## Outward shift of the neighbours and defect formation energy for a set of antimony vacancies

This table gives the outward shift of the neighbours and defect formation energy of 11 antimony vacancies. The figures were calculated, using PBEsol within Quantum ESPRESSO.

| crystal | crystal structure | defect | mean outward shift of neighbours (Å) | defect formation energy (eV) |
|---|---|---|---|---|
| Al2SbAs | R3m | Sb vacancy, cell of 27 atoms | -0.31 | 2.856 |
| GaAlSb2 | Pm | Sb vacancy (site 3 of 6), cell of 23 atoms | -0.27 | 3.133 |
| Na2Mn2SbAs | P4mm | Sb vacancy, cell of 23 atoms | -0.23 | 2.807 |
| LiMgSb | half-Heusler | Sb vacancy, cell of 23 atoms | -0.12 | 2.318 |
| CaCuSb | P6_3/mmc | Sb vacancy, cell of 23 atoms | -0.07 | 3.383 |
| InPd2Sb | P4/mmm | Sb vacancy, cell of 31 atoms | 0.02 | 0.702 |
| YSb | rock salt | Sb vacancy, cell of 31 atoms | 0.03 | 0.713 |
| TiSb2 | I4/mcm | Sb vacancy, cell of 23 atoms | 0.05 | 1.846 |
| ScPdSb | Imm2 | Sb vacancy, +0.75% biaxial strain in the (110) plane, cell of 23 atoms | 0.07 | 4.290 |
| LiSbSe2 | R-3m | Sb vacancy, cell of 27 atoms | 0.10 | 1.844 |
| Na3SbO3 | I-43m | Sb vacancy, cell of 27 atoms | 0.27 | 7.998 |

We find no clear pattern linking the outward shift of the neighbours to the defect formation energy in this set. The highest defect formation energy in the table belongs to the Sb vacancy in Na3SbO3, at 7.998 eV, and the lowest to the Sb vacancy in InPd2Sb, at 0.702 eV. Defect energies are for neutral defects, with atoms exchanged with the pure elements.